# Calculated density, band gap and effective electron mass of crystals that contain gallium

Below are 6 crystals that contain gallium with their density, band gap and effective electron mass, each calculated in VASP using MS0.

```json
[
  {"crystal": "YGaO3", "structure": "R-3c", "density (g/cm³)": 6.22, "band gap (eV)": 4.571, "electron mass (mₑ)": 0.5},
  {"crystal": "LuGaO3", "structure": "R-3c", "density (g/cm³)": 9.05, "band gap (eV)": 4.312, "electron mass (mₑ)": 0.4},
  {"crystal": "ScGaO3", "structure": "R-3c", "density (g/cm³)": 5.20, "band gap (eV)": 4.293, "electron mass (mₑ)": 1.4},
  {"crystal": "Al2Ga2GeSb2Te", "structure": "C2", "density (g/cm³)": 4.72, "band gap (eV)": 0.971, "electron mass (mₑ)": 0.2},
  {"crystal": "GaB2SbP2", "structure": "P3m1", "density (g/cm³)": 4.59, "band gap (eV)": 0.732, "electron mass (mₑ)": 0.3},
  {"crystal": "Ga3SbAsP", "structure": "Imm2", "density (g/cm³)": 5.06, "band gap (eV)": 0.562, "electron mass (mₑ)": 0.1}
]
```

The highest density belongs to LuGaO3 (9.05 g/cm³), the lowest to GaB2SbP2 (4.59 g/cm³). Crystals with a higher density tend to have a larger band gap as well. Exceptions exist, among them LuGaO3 and YGaO3. The density of LuGaO3 is higher (9.05 g/cm³ versus 6.22 g/cm³), while its band gap is smaller (4.312 eV versus 4.571 eV).